Table of band gaps: crystals that contain rubidium

Listed here are the band gaps of 8 crystals that contain rubidium, as obtained from PBE0 calculations run in VASP 6.6.1. The crystal structures had been relaxed with PBEsol before these calculations. The mean atomic mass column needs no calculation, since it follows from the formula alone.

```
crystal              band gap (eV)  mean atomic mass (u)
RbKAl2F8 (Cmmm)               10.1                  27.5
RbAlF4 (P4/mbm)               10.2                  31.4
CsRbTiF6 (P3m1)                7.9                  42.2
Rb2Ca2BrCl5 (Cmmm)             6.7                  50.8
CsRbScTlCl6 (F-43m)            5.2                  68.0
RbMnSb (P4/nmm)                2.4                  87.4
RbGeI2Br (Cm)                  2.0                  98.4
CsRbGe2I6 (Pm)                 3.5                 112.5
```

In most cases, the crystals with a higher mean atomic mass are those with a smaller band gap. Compare RbAlF4 with RbKAl2F8. The mean atomic mass of RbAlF4 is higher (31.4 u against 27.5 u), while its band gap is larger (10.2 eV against 10.1 eV), contrary to the tendency. Keep in mind that such calculations cannot tell us whether every one of these crystals can actually be made. Some are known only on paper.